### Electron affinity and band gap for a set of films with (100) faces

Here are the electron affinity and band gap I calculated for 8 films with (100) faces, using PBE+D4 as implemented in VASP. I should add that the structures used here had already been relaxed with PBE.

| crystal | crystal structure | film | electron affinity (eV) | band gap (eV) |
|---|---|---|---|---|
| Ga2O3(100) | C2/m | 6.1 Å | 5.019 | 2.032 |
| InHO2(100) | Pmn2_1 | 16.7 Å | 4.882 | 1.525 |
| In2Se3(100) | Imm2 | 10.4 Å | 4.527 | 1.121 |
| Zn2CdSeS2(100) | Imm2 | 6.0 Å | 3.917 | 1.876 |
| Mg5TeSe3S(100) | Imm2 | 8.6 Å | 3.442 | 2.025 |
| CaMgH4(100) | P2_1/m | 17.3 Å | 3.338 | 2.501 |
| MgSiO3(100) | C2/m | 18.8 Å | 3.315 | 4.383 |
| Al2O3(100) | C2/m | 5.8 Å | 2.749 | 4.226 |

The electron affinity tends to move opposite to the band gap, in the sense that crystals whose band gap is larger mostly have a smaller electron affinity. An example that does not follow the pattern is Ga2O3(100), whose band gap of 2.032 eV exceeds the 1.121 eV of In2Se3(100), while the electron affinity of Ga2O3(100) (5.019 eV) is larger than that of In2Se3(100) (4.527 eV). MgSiO3(100) comes out with the largest band gap in the table (4.383 eV), and In2Se3(100) with the smallest band gap (1.121 eV).